What follows is a table of ionisation energy, band gap and electron affinity for 7 films that contain germanium, computed with PBEsol+D3(BJ) in GPAW 26.7.0. For the structures themselves, a prior relaxation with r2SCAN was used.

```
crystal        crystal structure              film  ionisation energy (eV)  band gap (eV)  electron affinity (eV)
GeO2(101)                 rutile             9.7 Å                     7.3            1.6                   5.735
Ge2SnN4(010)              P2_1/m             8.0 Å                     5.8            0.3                   5.542
CdGeAs2(110)               I-42d             6.3 Å                     5.1            0.5                   4.619
GePb2C(11-20)                R3m             4.0 Å                     4.5            0.5                   3.987
Ge2Sn(100)                  C2/m  12.6 Å, H-capped                     4.1            0.2                   3.904
Ge3Sn(11-20)                P3m1   8.3 Å, H-capped                     4.6            1.1                   3.504
Mg2Ge(111)          antifluorite            14.7 Å                     3.3            0.4                   2.935
```

In general, a higher ionisation energy comes with a larger electron affinity in this table. Against the tendency, Ge3Sn(11-20) and GePb2C(11-20) stand the other way round in electron affinity: Ge3Sn(11-20) has the higher ionisation energy (4.6 eV vs. 4.5 eV), but an electron affinity of 3.504 eV, which is smaller than 3.987 eV. GeO2(101) has the largest electron affinity here (5.735 eV), and Mg2Ge(111) the smallest (2.935 eV).